## Table of density of states near the Fermi level, work function and surface energy for films that contain tin

For 13 films that contain tin, I ran PBEsol calculations in GPAW and collected the density of states near the Fermi level, work function and surface energy in the table below.

| crystal | crystal structure | film | DOS within 0.2 eV of the Fermi level (states/eV per atom) | work function (eV) | surface energy (J/m²) |
|---|---|---|---|---|---|
| NiAuPdSn(11-20) | P3m1 | 8.0 Å | 0.6 | 4.74 | 1.2 |
| CuAgPdSn(100) | Pmn2_1 | 6.8 Å | 0.5 | 4.68 | 1.0 |
| FeRu2Sn(110) | Heusler | 4.3 Å | 1.4 | 4.66 | 1.9 |
| CuAg2Sn(010) | P2_1/m | 6.9 Å | 0.3 | 4.58 | 0.9 |
| ZnNiSn2(11-20) | P-3m1 | 6.2 Å | 0.6 | 4.52 | 1.1 |
| RuSn2(101) | I4/mcm | 6.4 Å | 0.7 | 4.51 | 1.2 |
| WGeSn(100) | C2/m | 4.3 Å | 1.3 | 4.48 | 1.3 |
| CuSnO2(100) | P4/nmm | 3.8 Å | 0.2 | 4.47 | 0.4 |
| GeSn2C(10-10) | P6_3mc | 6.8 Å | 0.4 | 4.40 | 0.7 |
| CoSn2(101) | I4/mcm | 6.1 Å | 0.7 | 4.34 | 1.0 |
| InAg2Sn(010) | P2_1/m | 9.8 Å | 0.4 | 4.24 | 0.6 |
| CdAuSn2(10-10) | P-3m1 | 11.7 Å | 0.4 | 4.17 | 0.6 |
| SrSnP(100) | P4/nmm | 6.5 Å | 0.2 | 3.35 | 0.7 |

The mean density of states near the Fermi level is 0.3 states/eV per atom among the 3 crystals that contain copper and 0.7 states/eV per atom among the others. There is a tendency for the surface energy to be higher where the density of states near the Fermi level is higher. The trend breaks for CoSn2(101) and NiAuPdSn(11-20). Although CoSn2(101) has the higher density of states near the Fermi level of the two (0.7 states/eV per atom and 0.6 states/eV per atom), its surface energy is lower, at 1.0 J/m² against 1.2 J/m².